For this part of the report we calculated the electron affinity, band gap, ionisation energy and interlayer binding energy of 7 sheets that contain tellurium using PBE+D3(BJ) in VASP, and the results are collected in the table.

| crystal | form | electron affinity (eV) | band gap (eV) | ionisation energy (eV) | binding energy of the two layers (J/m²) |
|---|---|---|---|---|---|
| Y2Te2Se | turned 180°, Te over Te | 5.01 | 0.646 | 5.66 | 0.2571 |
| Bi2Te2Se | parallel, Te over Te | 4.47 | 0.695 | 5.16 | 0.2353 |
| Bi2Te3 | parallel, Te over Bi | 4.32 | 0.697 | 5.02 | 0.3742 |
| InTe | turned 180°, Te over In | 4.10 | 0.961 | 5.06 | 0.2934 |
| MnBi2Te4 | turned 180°, Te over Te | 4.08 | 0.480 | 4.56 | 0.2397 |
| GaTe | parallel, Te over Te | 3.94 | 1.099 | 5.04 | 0.1877 |
| MoTe2 | turned 180°, Te over a hollow | 3.78 | 1.016 | 4.80 | 0.4931 |

Crystals with a higher ionisation energy mostly also have a larger electron affinity. This does not hold for InTe and Bi2Te3, though: the ionisation energy of InTe is higher (5.06 eV compared with 5.02 eV), yet its electron affinity is smaller than that of Bi2Te3 (4.10 eV compared with 4.32 eV). Of all the crystals in the table, Y2Te2Se has the largest electron affinity (5.01 eV) and MoTe2 the smallest (3.78 eV).